For 8 crystals with the cubic perovskite structure, the Debye temperature and maximum zone-centre phonon frequency without LO shift were calculated with CHGNet 0.3.0, using the chgnet package, and are listed in the table. The mean atomic mass comes from the formula of each crystal rather than from the calculations.

```
crystal  elastic Debye temperature (K)  mean atomic mass (u)  max. phonon at Γ, no LO shift (cm⁻¹)
HfPbO3                          336.22                 86.74                                 528.9
CsGeCl3                         188.66                 62.38                                  90.4
MgSnO3                          464.79                 38.20                                 722.1
BaSnO3                          379.90                 60.81                                 512.1
CsGeBr3                         122.45                 89.05                                  68.5
PbZrO3                          316.15                 69.28                                 440.4
MgVO3                           524.65                 24.65                                 600.5
BaZrO3                          454.93                 55.31                                 467.7
```

The Debye temperature ranges from 122.45 K for CsGeBr3 to 524.65 K for MgVO3. Crystals with a higher Debye temperature tend to have a lower mean atomic mass. One exception is HfPbO3. Its Debye temperature of 336.22 K is higher than the 188.66 K of CsGeCl3, but its mean atomic mass, 86.74 u, is higher than that of CsGeCl3, 62.38 u.